## Calculated density of states near the Fermi level, change in volume per atom and distance to the site's neighbours of point defects in crystals that contain copper

We calculated the density of states near the Fermi level, change in volume per atom and distance to the site's neighbours of 13 point defects in crystals that contain copper. The method was r2SCAN, and the program was the unnamed code.

```
crystal     crystal structure                      defect  DOS within 0.4 eV of the Fermi level (states/eV per atom)  change in volume (%)  mean distance to neighbours (Å)
ScCu2N2Cl               P-6m2  Sr-doped, cell of 24 atoms                                                       0.78                   3.9                            2.463
Al2Cu                  I4/mcm                      25% Ta                                                       0.38                   8.0                            2.688
Cu2AgSn                Pmn2_1  In-doped, cell of 32 atoms                                                       0.26                  -0.3                            2.818
Cu5AgSn2                 Pmm2                    12.5% Cd                                                       0.26                  -0.5                            2.814
ThCu2                  P6/mmm                    16.7% Co                                                       0.71                  -0.9                            2.477
Al4Cu15                P4/mmm                      25% Zn                                                       0.29                  -0.3                            2.570
Cu3Pt              Cu3Au type  Pd-doped, cell of 32 atoms                                                       0.46                  -0.1                            2.603
CuRh2Si               Heusler  Mn-doped, cell of 32 atoms                                                       0.37                   0.7                            2.543
Al4CoCu2Ir               Cmm2  Fe-doped, cell of 32 atoms                                                       0.11                   0.0                            2.707
Al4CuPt3                   R3                    6.25% Sn                                                       0.23                   2.0                            2.706
NiCu2SnSe4                I-4  Al-doped, cell of 32 atoms                                                       0.65                  -1.6                            2.416
AlCu3Ag3Sn                 Pm  Pd-doped, cell of 32 atoms                                                       0.27                   0.7                            2.835
AlCuPt2                P4/mmm  Si-doped, cell of 32 atoms                                                       0.21                  -0.2                            2.682
```

Crystals with a larger distance to the site's neighbours mostly have a lower density of states near the Fermi level. There are exceptions. Compare Pd-doped AlCu3Ag3Sn and Si-doped AlCuPt2: distance to the site's neighbours 2.835 Å and 2.682 Å, density of states near the Fermi level 0.27 states/eV per atom and 0.21 states/eV per atom. Here the crystal with the larger distance to the site's neighbours has the higher density of states near the Fermi level, against the trend. Compare Al2Cu with 25% Ta with Al4Cu15 with 25% Zn as well. Their distances to the site's neighbours are 2.688 Å and 2.570 Å, so the distance to the site's neighbours of Al2Cu with 25% Ta is larger. Their densities of states near the Fermi level are 0.38 states/eV per atom and 0.29 states/eV per atom. The density of states near the Fermi level of Al2Cu with 25% Ta is thus higher, which again goes against the trend.